Computed elastic constant C12, elastic constant C33 and elastic constant C13 of crystals that contain germanium

For 9 crystals that contain germanium, we calculated elastic constant C12, elastic constant C33 and elastic constant C13 with PBE as implemented in the unnamed code, and the results are collected below.

| crystal | C12 (GPa) | C33 (GPa) | C13 (GPa) |
|---|---|---|---|
| WGe2 (I4/mmm) | 118 | 353 | 85.27 |
| GePbC2 (P3m1) | 61 | 293 | 39.79 |
| SrGe2PbO6 (P4/mmm) | 104 | 263 | 105.17 |
| Si3Ge2SnC2 (P3m1) | 64 | 243 | 39.30 |
| SiGe (wurtzite) | 39 | 178 | 23.63 |
| Ge3P4 (P6_3/m) | 37 | 95 | 33.51 |
| Ge2Pb3C (P3m1) | 31 | 81 | 26.07 |
| Ca2MgGe2Pb (P-4m2) | 42 | 71 | 18.55 |
| GeO2 (P4_12_12) | 3 | 40 | 9.77 |

Looking at the elastic constant C13, SrGe2PbO6 sits at the top with 105.17 GPa, while GeO2 is at the bottom with 9.77 GPa. There is a clear tendency in the table for a higher elastic constant C13 to come with a higher elastic constant C33. Look at SrGe2PbO6 and WGe2 to see that the rule is not strict: SrGe2PbO6 has a higher elastic constant C13 (105.17 GPa against 85.27 GPa), but a lower elastic constant C33 (263 GPa against 353 GPa).